### A table of minimum direct gaps for crystals that contain germanium

The following table gives 12 crystals that contain germanium together with their minimum direct gaps, as obtained from PBEsol calculations run in PySCF. The structures themselves come from an earlier relaxation with r2SCAN, not from the method used for the properties. Unlike the other columns, the mean atomic mass needs no calculation of this kind, since it is fixed by the formula.

```
crystal             minimum direct gap (eV)  mean atomic mass (u)
GeC (zinc blende)                      4.08                  42.3
YTaSiGeO8 (I-4m2)                      3.55                  41.5
GeO2 (P4_12_12)                        3.41                  34.9
GeC (wurtzite)                         3.23                  42.3
GeO2 (P6_222)                          3.22                  34.9
Li2MoGeO6 (R-3)                        2.53                  27.8
GeC (R-3m)                             1.92                  42.3
GeSe2 (I-42d)                          1.81                  76.9
SiGe (zinc blende)                     1.63                  50.4
Ge2Sn2Te3Se (Cm)                       0.39                 105.6
CsGeIBr2 (P4/mmm)                      0.39                  98.4
Ge3SnTe4 (C2/m)                        0.26                 105.9
```

GeC (zinc blende) stands out with the largest minimum direct gap in the table (4.08 eV), while the smallest minimum direct gap belongs to Ge3SnTe4 (0.26 eV). If you sort the table by mean atomic mass, you will find that a higher mean atomic mass generally means a smaller minimum direct gap. Not every pair follows this pattern. Compare GeC (zinc blende) and Li2MoGeO6: GeC (zinc blende) has the higher mean atomic mass, 42.3 u to 27.8 u, and still its minimum direct gap, 4.08 eV, is larger than the 2.53 eV of Li2MoGeO6. In mean atomic mass, YTaSiGeO8 and GeC (R-3m) hardly differ (41.5 u and 42.3 u). In minimum direct gap, on the other hand, they are clearly different (3.55 eV and 1.92 eV). The 4 crystals that contain oxygen have a mean minimum direct gap of 3.18 eV, while the rest average 1.71 eV.